# Crystals that contain silver: Fermi velocity and density of states near the Fermi level

The following table gives Fermi velocity and density of states near the Fermi level for 8 crystals that contain silver. These are calculated values, obtained with Elk 10.4.9 at the AM05 level. Relaxed structures from PBE served as the starting point for these calculations. The mean atomic mass is not a calculated result: it follows directly from the chemical formula.

| crystal | structure | mean atomic mass (u) | mean Fermi velocity (×10⁵ m/s) | DOS within 0.2 eV of the Fermi level (states/eV per atom) |
|---|---|---|---|---|
| InAg | CsCl type | 111.34 | 12.077 | 0.40 |
| Li2InAg | F-43m | 59.14 | 10.218 | 0.33 |
| Li2AgSn | F-43m | 60.12 | 9.984 | 0.27 |
| Li2AgPb | F-43m | 82.24 | 9.854 | 0.28 |
| AlCu2Ag | P2/m | 65.49 | 9.145 | 0.30 |
| AgSn2 | P6/mmm | 115.10 | 9.042 | 0.44 |
| YAg2 | I4/mmm | 101.55 | 5.580 | 0.43 |
| LaAg | CsCl type | 123.39 | 4.506 | 1.07 |

On the whole, crystals with a higher density of states near the Fermi level also have a higher mean atomic mass. Compare Li2InAg with Li2AgPb: density of states near the Fermi level 0.33 states/eV per atom against 0.28 states/eV per atom, mean atomic mass 59.14 u against 82.24 u. Here the higher density of states near the Fermi level comes with a lower mean atomic mass, contrary to the tendency.